## Results for crystals of three elements: volume per atom and band gap

Below are calculated volume per atom and band gap for 13 crystals of three elements. The values come from r2SCAN+D3(BJ) calculations run in the unnamed code.

| crystal | structure | volume per atom (Å³) | band gap (eV) |
|---|---|---|---|
| WMoN2 | P-6m2 | 10.06 | 0.00 |
| HfVN2 | P4/mmm | 10.22 | 0.00 |
| H8SeC9 | P2_1/c | 10.27 | 2.70 |
| Li2NbF6 | P-31m | 10.53 | 0.00 |
| HfSiO4 | I4_1/amd | 10.71 | 6.03 |
| ZrSnO4 | I4_1/a | 11.36 | 4.01 |
| ZrSi3S8 | P2/m | 19.28 | 0.00 |
| ZrSi3S8 | P-3m1 | 19.35 | 0.53 |
| ZrSi3S8 | C2/m | 19.40 | 0.45 |
| Zn2SeS | Cm | 20.77 | 2.37 |
| Zn6Se5S | P31m | 21.83 | 2.09 |
| Ti4Te5S3 | Cm | 24.54 | 0.00 |
| ZrSnTe4 | P2/m | 32.34 | 0.00 |

- Of all entries, the volume per atom is largest for ZrSnTe4, at 32.34 Å³, and smallest for WMoN2, at 10.06 Å³.
- There is no clear relation between volume per atom and band gap in this table.
- HfVN2 and H8SeC9 are close in volume per atom, at 10.22 Å³ and 10.27 Å³, yet their band gap differs markedly, 0.00 eV for HfVN2 and 2.70 eV for H8SeC9.
- The mean volume per atom is 20.86 Å³ for the 6 crystals that contain sulfur and 13.64 Å³ for all others.